### Volume per atom and density across crystals that contain iron

We calculate the volume per atom and density of 10 crystals that contain iron with r2SCAN+rVV10, running VASP 6.6.1, and collect the results in this table. The mean atomic mass does not come from the calculations. It follows directly from the formula.

| crystal | structure | mean atomic mass (u) | volume per atom (Å³) | density (g/cm³) |
|---|---|---|---|---|
| FeNi3 | Cu3Au type | 57.98 | 10.76 | 9.0 |
| FeNi | WC type | 57.27 | 11.02 | 8.6 |
| BiFeO3 | R3c | 62.56 | 12.24 | 8.5 |
| Nb3V3Fe2 | R3m | 67.90 | 13.97 | 8.1 |
| FePt | CsCl type | 125.46 | 14.08 | 14.8 |
| V2Fe2BiAs | P-4m2 | 82.91 | 15.22 | 9.0 |
| InFeAsN | P3m1 | 64.90 | 15.84 | 6.8 |
| FeCoPCl | Pmm2 | 45.30 | 16.00 | 4.7 |
| FePSe3 | R-3 | 64.75 | 20.02 | 5.4 |
| ZnFeSe2 | P-4m2 | 69.79 | 22.19 | 5.2 |

A larger volume per atom generally goes with a lower density in this table. FePt breaks the pattern relative to FeNi. Its volume per atom is larger (14.08 Å³ against 11.02 Å³), while its density is higher (14.8 g/cm³ against 8.6 g/cm³).

Density equals mean atomic mass over volume per atom. The volume per atom is larger for FePt, but its mean atomic mass of 125.46 u exceeds the 57.27 u of FeNi, so FePt has the higher density. ZnFeSe2 has the largest volume per atom in the table, at 22.19 Å³, and FeNi3 has the smallest, at 10.76 Å³. With volumes per atom of 13.97 Å³ and 14.08 Å³, Nb3V3Fe2 and FePt are almost alike in this respect. Their densities, 8.1 g/cm³ and 14.8 g/cm³, are not.